## Calculated lattice parameter a, density of states near the Fermi level and density of crystals of the WC type

For 9 crystals of the WC type I computed the lattice parameter a, density of states near the Fermi level and density with LDA. The calculations were carried out in Quantum ESPRESSO, and the table summarizes the results. The mean atomic mass follows from the formula and does not depend on the calculations.

```json
[
  {"crystal": "LaY", "a (Å)": 3.560, "DOS within 0.2 eV of the Fermi level (states/eV per atom)": 1.643, "density (g/cm³)": 6.020, "mean atomic mass (u)": 113.9},
  {"crystal": "GaP", "a (Å)": 3.524, "DOS within 0.2 eV of the Fermi level (states/eV per atom)": 0.400, "density (g/cm³)": 5.017, "mean atomic mass (u)": 50.3},
  {"crystal": "NbS", "a (Å)": 3.248, "DOS within 0.2 eV of the Fermi level (states/eV per atom)": 0.580, "density (g/cm³)": 6.956, "mean atomic mass (u)": 62.5},
  {"crystal": "MoP", "a (Å)": 3.192, "DOS within 0.2 eV of the Fermi level (states/eV per atom)": 0.376, "density (g/cm³)": 7.573, "mean atomic mass (u)": 63.5},
  {"crystal": "InAg", "a (Å)": 3.155, "DOS within 0.2 eV of the Fermi level (states/eV per atom)": 0.271, "density (g/cm³)": 9.674, "mean atomic mass (u)": 111.3},
  {"crystal": "TaN", "a (Å)": 2.908, "DOS within 0.2 eV of the Fermi level (states/eV per atom)": 0.038, "density (g/cm³)": 15.496, "mean atomic mass (u)": 97.5},
  {"crystal": "VC", "a (Å)": 2.781, "DOS within 0.2 eV of the Fermi level (states/eV per atom)": 1.104, "density (g/cm³)": 5.931, "mean atomic mass (u)": 31.5},
  {"crystal": "CrN", "a (Å)": 2.629, "DOS within 0.2 eV of the Fermi level (states/eV per atom)": 0.640, "density (g/cm³)": 7.173, "mean atomic mass (u)": 33.0},
  {"crystal": "BN", "a (Å)": 2.439, "DOS within 0.2 eV of the Fermi level (states/eV per atom)": 0.209, "density (g/cm³)": 3.622, "mean atomic mass (u)": 12.4}
]
```

Crystals with a higher mean atomic mass tend to have a larger lattice parameter a as well, although the trend is not strict. This does not hold for InAg and GaP. Although InAg has the higher mean atomic mass (111.3 u against 50.3 u), its lattice parameter a (3.155 Å) is smaller than that of GaP (3.524 Å). A further exception is found for TaN and NbS: TaN has the higher mean atomic mass (97.5 u against 62.5 u), yet its lattice parameter a of 2.908 Å is smaller than the 3.248 Å of NbS.